A table of formation energy and volume per atom for crystals that contain germanium

We calculated the formation energy and volume per atom of 14 crystals that contain germanium with SevenNet-l3i5. The calculations used SevenNet. The table gives the results. Unlike the other columns, the mean atomic mass needs no calculation. The formula gives it.

```
crystal     structure  formation energy (eV/atom)  mean atomic mass (u)  volume per atom (Å³)
Si2GeSnO8          Pm                       −2.02                    31                   9.5
Si4GeC5           I-4                       −0.14                    25                  10.9
GeSnO4       P2_12_12                       −1.55                    43                  11.0
Zr3GeO8          Amm2                       −2.78                    40                  11.6
HfGe2SnO6      P4/mmm                       −1.54                    54                  13.4
PdIr3Si3Ge         Pm                       −0.58                   105                  15.0
GdFeCoGe2       I-4m2                       −0.58                    83                  16.2
LiAg2Ge       Heusler                       −0.16                    74                  16.7
SiGeSn2O8          P3                       −1.73                    39                  20.7
Si5Ge3             Cm                        0.00                    45                  21.6
Ge3Sn3P8           R3                        0.19                    59                  22.1
GeSb2S4         I-4m2                       −0.15                    63                  23.8
CuAgGeTe3          Cm                       −0.10                   104                  29.9
Ge2SnPb        Pmn2_1                        0.11                   118                  31.2
```

For volume per atom, Ge2SnPb stands at the top with 31.2 Å³. Si2GeSnO8 stands at the bottom with 9.5 Å³. Formation energy and volume per atom mostly rise together. A higher formation energy usually comes with a larger volume per atom.

An exception is Si4GeC5. Its formation energy of −0.14 eV/atom is higher than the −1.73 eV/atom of SiGeSn2O8. Its volume per atom of 10.9 Å³ is smaller than the 20.7 Å³ of SiGeSn2O8. For the 5 crystals that contain oxygen, the volume per atom averages 13.2 Å³. The remaining crystals average 20.8 Å³.

These calculations do not show whether all of these crystals can be made. Some exist only on paper.